Calculated density and formation energy of crystals that contain tin

Listed are 19 crystals that contain tin together with their density and formation energy. The values were calculated in GPAW with r2SCAN+D3(BJ).

| crystal | density (g/cm³) | formation energy (eV/atom) |
|---|---|---|
| HfSnCl8 (P-1) | 3.6 | −1.6616 |
| HfSnCl8 (P2) | 3.6 | −1.6599 |
| ZrSnS4 (P-3m1) | 4.1 | −1.2510 |
| ZrSnS4 (P3m1) | 4.1 | −1.2489 |
| ZrSnS4 (P2/m) | 4.1 | −1.1844 |
| ZrSnSe4 (P-3m1) | 5.6 | −1.0161 |
| TiSnSe3S (P3m1) | 5.2 | −0.8904 |
| TiSnSe4 (P-3m1) | 5.5 | −0.8437 |
| ZrSn3Se8 (P-3m1) | 5.7 | −0.6803 |
| ZrSnTe4 (P-3m1) | 6.3 | −0.5991 |
| SnSeS (P3m1) | 5.2 | −0.5120 |
| VSn3Se8 (P-3m1) | 5.9 | −0.4877 |
| SiSnSe3S (P3m1) | 5.0 | −0.4203 |
| GeSn3Se8 (P2/m) | 5.8 | −0.3671 |
| GeSnSe3S (P3m1) | 5.4 | −0.3355 |
| W2Sn2Te3S5 (P3m1) | 7.0 | −0.3262 |
| Ge2Sn2TeSe4S3 (P3m1) | 5.4 | −0.2765 |
| SnTeSe (P-3m1) | 6.3 | −0.1238 |
| ZnSnN2 (P-6m2) | 6.1 | 0.6851 |

At the upper end of the formation energy values stands ZnSnN2, with 0.6851 eV/atom. At the lower end stands HfSnCl8 (P-1), with −1.6616 eV/atom. The formation energy and the density tend to increase together: where the formation energy is higher, the density is mostly higher too. One departure from this pattern concerns Ge2Sn2TeSe4S3 and ZrSnTe4. The formation energy of Ge2Sn2TeSe4S3 is higher (−0.2765 eV/atom against −0.5991 eV/atom), while its density is lower (5.4 g/cm³ against 6.3 g/cm³). A further exception is SiSnSe3S, whose formation energy is higher than that of ZrSnSe4 (−0.4203 eV/atom against −1.0161 eV/atom), yet whose density, at 5.0 g/cm³, is lower than the 5.6 g/cm³ found for ZrSnSe4. The formation energy increases monotonically through the series ZrSnS4 (P-3m1) −1.2510 eV/atom, ZrSnSe4 −1.0161 eV/atom, ZrSnTe4 −0.5991 eV/atom, in which one element descends its group.